Values of density of states near the Fermi level and work function for films that contain silicon

The table lists density of states near the Fermi level and work function for 8 films that contain silicon. All values were calculated with vdW-DF-cx in SIESTA 5.4.2. The geometries come from an earlier relaxation with r2SCAN.

```
crystal        crystal structure    film  DOS within 0.2 eV of the Fermi level (states/eV per atom)  work function (eV)
HfNi2Si(001)                Pmma  12.1 Å                                                       0.74                 3.6
TaWSi(010)                  Ima2  12.0 Å                                                       0.72                 3.7
TiNiSiGe(100)             Pmn2_1   7.7 Å                                                       0.51                 4.2
TiIrSi2(010)              Pmc2_1   9.3 Å                                                       0.67                 4.6
ZrNi2Si2(100)             I4/mmm   9.3 Å                                                       0.71                 4.4
Si7C(100)                   C2/m   3.7 Å                                                       0.45                 4.6
PdPtSi(100)                I-4m2  12.1 Å                                                       0.31                 5.0
TiSi(110)                   Pnma   4.7 Å                                                       0.88                 4.3
```

Of these crystals, PdPtSi(100) has the largest work function, at 5.0 eV. HfNi2Si(001) has the smallest work function, at 3.6 eV. The density of states near the Fermi level and the work function tend to run opposite. A higher density of states near the Fermi level usually comes with a smaller work function. One exception is ZrNi2Si2(100) against TiNiSiGe(100). ZrNi2Si2(100) has the higher density of states near the Fermi level (0.71 states/eV per atom against 0.51 states/eV per atom), but its work function is larger: 4.4 eV against 4.2 eV. TiSi(110) and TaWSi(010) likewise do not follow the tendency. With 0.88 states/eV per atom, the density of states near the Fermi level of TiSi(110) is higher than the 0.72 states/eV per atom of TaWSi(010). Its work function of 4.3 eV is nonetheless larger than 3.7 eV.